### Properties of crystals that contain antimony: effective hole mass, effective electron mass and minimum direct gap

For 10 crystals that contain antimony, the effective hole mass, effective electron mass and minimum direct gap were calculated with r2SCAN+rVV10, using VASP, and are collected in the table. The crystal structures had been relaxed beforehand with rev-vdW-DF2. The mean atomic mass is derived from the chemical formula rather than from the calculations.

| crystal | structure | mean atomic mass (u) | hole mass (mₑ) | electron mass (mₑ) | minimum direct gap (eV) |
|---|---|---|---|---|---|
| Ge2SbSe2I3 | Cmcm | 101 | 1.4 | 0.3 | 1.149 |
| GeBi3SbSe7 | P3m1 | 115 | 0.2 | 0.2 | 0.434 |
| Ge2Bi3SbTe8 | Pm | 137 | 0.1 | 0.1 | 0.609 |
| ScGe2SbTe5 | P3m1 | 106 | 0.1 | 0.2 | 0.354 |
| TaSn2SbO6 | Amm2 | 64 | 0.6 | 0.4 | 1.445 |
| SnBiSbTe4 | P2_1/m | 137 | 0.1 | 0.1 | 0.386 |
| B2SbN3 | P6_3/mcm | 31 | 1.3 | 0.3 | 0.924 |
| Ge2Sb2Te4S | R3m | 103 | 0.5 | 0.2 | 0.534 |
| NbSn2SbO6 | Amm2 | 55 | 0.6 | 0.4 | 1.441 |
| Sn2BiSb3Te8 | Pm | 131 | 0.1 | 0.1 | 0.298 |

The minimum direct gap ranges from 0.298 eV for Sn2BiSb3Te8 to 1.445 eV for TaSn2SbO6. Where the minimum direct gap is larger, the effective electron mass is usually larger too. Not all crystals follow this pattern. For Ge2Bi3SbTe8, the minimum direct gap is 0.609 eV and thus larger than the 0.354 eV of ScGe2SbTe5, while the effective electron mass of Ge2Bi3SbTe8 (0.1 mₑ) is smaller than that of ScGe2SbTe5 (0.2 mₑ). The mean minimum direct gap is 0.436 eV for the 5 crystals that contain tellurium and 1.079 eV for all others.